Calculated mean nearest-neighbour distances of crystals of space group Pm

This table covers 13 crystals of space group Pm. Its columns give the mean nearest-neighbour distances, computed with LDA using SIESTA. The mean atomic mass needs no calculation of this kind. You can read it off the formula.

| crystal | mean nearest-neighbour distance (Å) | mean atomic mass (u) |
|---|---|---|
| Cs5RbAu2Ge8 | 2.90 | 107.81 |
| Cd6HgPbSe8 | 2.63 | 107.13 |
| ZrHfTeSe3 | 2.68 | 105.70 |
| WMoTe2S2 | 2.51 | 99.85 |
| PdPtIr2Si4 | 2.40 | 99.78 |
| ZrTa3Si4 | 2.50 | 93.30 |
| Mo4TeSe4S3 | 2.46 | 76.96 |
| NiRuSiGe | 2.34 | 65.12 |
| NiPd2RuSi4 | 2.36 | 60.62 |
| ZrSeS2 | 2.41 | 58.58 |
| AlGaIn2N4 | 1.95 | 47.80 |
| Si3GeSn2N8 | 1.79 | 36.17 |
| K8Si3SnO12 | 2.03 | 29.49 |

Cs5RbAu2Ge8 has the largest mean nearest-neighbour distance here, 2.90 Å. Si3GeSn2N8 has the smallest, 1.79 Å. Put the mean nearest-neighbour distance next to the mean atomic mass. Where the mean nearest-neighbour distance is larger, the mean atomic mass is mostly higher as well.

Mo4TeSe4S3 and PdPtIr2Si4 break the pattern. The mean nearest-neighbour distance of Mo4TeSe4S3 is larger: 2.46 Å against 2.40 Å. But its mean atomic mass is lower: 76.96 u against 99.78 u. Take PdPtIr2Si4 and NiPd2RuSi4. The mean nearest-neighbour distance barely differs, 2.40 Å versus 2.36 Å. The mean atomic mass does differ, 99.78 u versus 60.62 u.